r2SCAN+rVV10 calculations in the unnamed plane-wave code gave the energy above the bulk and ionisation energy listed here for 6 sheets that contain chlorine.

```
crystal             form  energy above the bulk (J/m²)  ionisation energy (eV)
CrClO           3 layers                         0.250                   6.394
CoCl2           2 layers                         0.232                   6.872
Sc2CCl2     single layer                         0.244                   6.153
LiBiBr2Cl2      2 layers                         0.230                   7.035
MnCl3       single layer                         0.152                   7.109
CrCl3           2 layers                         0.218                   7.370
```

CrCl3 has the highest ionisation energy in the table, 7.370 eV, and Sc2CCl2 the lowest, 6.153 eV. Crystals with a higher energy above the bulk mostly have a lower ionisation energy. Compare CrClO and Sc2CCl2: the energy above the bulk is 0.250 J/m² against 0.244 J/m², so higher for CrClO, but the ionisation energy of CrClO, 6.394 eV, is higher than the 6.153 eV of Sc2CCl2.